Computed values of band gap, ionisation energy, surface energy and electron affinity for films with (11-20) faces

I used VASP with PBE to calculate the band gap, ionisation energy, surface energy and electron affinity of 8 films with (11-20) faces. The table collects the results.

```
crystal             crystal structure    film  band gap (eV)  ionisation energy (eV)  surface energy (J/m²)  electron affinity (eV)
BeSe(11-20)                  wurtzite   7.3 Å          3.220                   6.191                  0.424                   2.970
MgZn2Te3(11-20)                  P3m1   4.4 Å          2.495                   5.590                  0.203                   3.096
Ca2Zn2SeS3(11-20)                P3m1  10.4 Å          2.262                   5.038                  0.274                   2.776
ZnTe(11-20)                  wurtzite   6.5 Å          2.054                   5.486                  0.218                   3.432
LaCuO2(11-20)                    R-3m   9.6 Å          1.920                   3.447                  0.699                   1.528
Zn3Cd2Te2S3(11-20)                R3m   6.3 Å          1.703                   5.506                  0.184                   3.803
GaSb(11-20)                  wurtzite   6.6 Å          0.561                   4.926                  0.404                   4.364
Al5As4P(11-20)                    R3m   6.0 Å          0.349                   5.393                  0.780                   5.044
```

In most pairs of crystals, the one with the larger electron affinity has the smaller band gap. I note MgZn2Te3(11-20) and LaCuO2(11-20) as one departure from the rule. The electron affinity of MgZn2Te3(11-20) (3.096 eV) is larger than that of LaCuO2(11-20) (1.528 eV), and still its band gap, 2.495 eV, is larger than 1.920 eV. No crystal here has an electron affinity above that of Al5As4P(11-20) (5.044 eV) or below that of LaCuO2(11-20) (1.528 eV).